This table gives the minimum direct gap, effective hole mass, mean nearest-neighbour distance and density of 9 crystals that contain nitrogen. The figures were calculated, using AM05 within VASP 6.6.1.

```
crystal    structure  minimum direct gap (eV)  hole mass (mₑ)  mean nearest-neighbour distance (Å)  density (g/cm³)
YSc2In2N5       R-3m                      1.1             0.4                               2.2921             6.43
MgWN2       P6_3/mmc                      1.7             0.4                               2.1235            10.20
ScAl2GaN4     P4/mmm                      0.7             0.3                               2.0392             4.96
ScAlIn2N4         Cm                      1.5             1.4                               2.0090             5.37
AlGaIn2N4         Cm                      0.6             0.3                               1.9635             6.04
YAl2InN4          Cm                      2.0             1.6                               1.9625             4.85
AlGa2N3         P3m1                      2.4             0.5                               1.9171             5.22
YAl4BN6         P3m1                      2.1             0.7                               1.8389             3.75
GaBPN           P3m1                      0.5             0.4                               1.7730             4.46
```

For the density, the extremes are MgWN2 (10.20 g/cm³) and YAl4BN6 (3.75 g/cm³), the former being the highest and the latter the lowest. There is a tendency, rather than a strict rule, for a higher density to accompany a larger mean nearest-neighbour distance. Compare AlGaIn2N4 with ScAl2GaN4. The density is 6.04 g/cm³ for AlGaIn2N4 and 4.96 g/cm³ for ScAl2GaN4, so AlGaIn2N4 has the higher density, but its mean nearest-neighbour distance is smaller: 1.9635 Å against 2.0392 Å.